## Computed Fermi velocity and density of states near the Fermi level in a set of elemental crystals

The table below lists Fermi velocity and density of states near the Fermi level for 7 elemental crystals, calculated with AM05 in SIESTA. The crystal structures had been relaxed beforehand with a different method, r2SCAN.

```
crystal,structure,mean Fermi velocity (×10⁵ m/s),DOS within 0.2 eV of the Fermi level (states/eV per atom)
Zr,P6/mmm,3.3,1.00
Cr,bcc,5.4,0.68
Zr,hcp,2.9,1.02
Nb,bcc,5.6,1.50
Zr,bcc,4.0,1.82
Zr,fcc,4.8,1.51
Ru,fcc,6.8,1.07
```

Within this set, the density of states near the Fermi level gives no clear indication of the Fermi velocity. A mean Fermi velocity of 3.8 ×10⁵ m/s is found for the 4 crystals that contain zirconium, and one of 5.9 ×10⁵ m/s for the others. The Fermi velocity ranges from 2.9 ×10⁵ m/s for Zr (hcp) to 6.8 ×10⁵ m/s for Ru.